### Formation energy and volume per atom of crystals that contain indium

The table lists the formation energy and volume per atom of 12 crystals that contain indium, calculated with PBE in VASP 6.6.1. Unlike the other columns, the mean atomic mass is fixed by the formula.

| crystal | structure | mean atomic mass (u) | formation energy (eV/atom) | volume per atom (Å³) |
|---|---|---|---|---|
| Sc4Al2InN7 | I4mm | 32 | -1.27 | 11.0 |
| Al5In3N8 | Cm | 37 | -0.79 | 12.5 |
| Sc2AlGaIn2N6 | Cm | 42 | -0.80 | 13.8 |
| Ga3In2N5 | R3m | 51 | -0.16 | 13.5 |
| In2O3 | R-3c | 56 | -1.56 | 13.3 |
| AlIn3AsN3 | Pm | 61 | -0.13 | 17.4 |
| GaInSe3 | R3c | 84 | -0.42 | 24.5 |
| In5BSbAs4P | Pm | 86 | 0.01 | 27.2 |
| In5SbAs2P2 | I-4m2 | 91 | -0.19 | 29.6 |
| AlIn5Sb4N2 | P3m1 | 93 | 0.21 | 28.0 |
| Gd3InC | Pm-3m | 120 | -0.49 | 24.7 |
| GaIn2BiSb2 | Cm | 125 | -0.08 | 35.4 |

In most pairs of crystals, the one with the larger volume per atom also has the higher formation energy. Gd3InC goes against this: its volume per atom is larger than that of Ga3In2N5 (24.7 Å³ against 13.5 Å³), yet its formation energy is lower (-0.49 eV/atom against -0.16 eV/atom). The volume per atom hardly separates Ga3In2N5 (13.5 Å³) from In2O3 (13.3 Å³), but the formation energy does: -0.16 eV/atom against -1.56 eV/atom. The 4 crystals that contain antimony average -0.01 eV/atom in formation energy, the others -0.70 eV/atom. Such calculations cannot tell whether each of these crystals can be made. Some exist only on paper.